Formation energy and density for a set of crystals that contain zinc

PET-MAD-S 1.6+D3(BJ) calculations performed in UPET provide the formation energy and density of the 17 crystals that contain zinc collected here.

```
crystal             formation energy (eV/atom)  density (g/cm³)
Zn4Ge2SnPbAs8 (C2)                     −0.1910            5.808
ZnHgTeSe (R3m)                         −0.4004            6.919
ZnGeN2 (Pna2_1)                        −0.4215            6.138
ZnPb3SeS3 (Pm)                         −0.6237            5.904
ZnSnS3 (R3c)                           −0.6298            4.697
Zn3Te2Se (I-4m2)                       −0.6462            5.639
Zn2Cd3HgSe6 (P3m1)                     −0.6701            5.979
Zn2TeSe (P3m1)                         −0.6781            5.566
Zn4SnSe2S3 (R3m)                       −0.7853            4.648
Zn2Cd4TeS5 (C2)                        −0.8337            4.950
Zn2Cd2SeS3 (R3m)                       −0.8850            4.824
CaZnAsI (P3m1)                         −0.8933            4.082
Zn2GaCuS4 (I-42m)                      −0.9132            4.332
MgZn6Se7 (R3m)                         −0.9392            5.042
Zn3SeS2 (R3)                           −0.9790            4.627
MgZnAsF (P-6m2)                        −1.4247            4.156
MgZnBr4 (P2/m)                         −1.5367            4.431
```

A higher formation energy is, for most entries, accompanied by a higher density. The trend does not hold for Zn4SnSe2S3 and MgZn6Se7. Although the formation energy of Zn4SnSe2S3, −0.7853 eV/atom, is higher than that of MgZn6Se7, −0.9392 eV/atom, the density of Zn4SnSe2S3 (4.648 g/cm³) is lower than that of MgZn6Se7 (5.042 g/cm³). A similar formation energy does not imply a similar density: ZnPb3SeS3 and ZnSnS3 agree closely in formation energy (−0.6237 eV/atom and −0.6298 eV/atom), yet their densities are 5.904 g/cm³ and 4.697 g/cm³.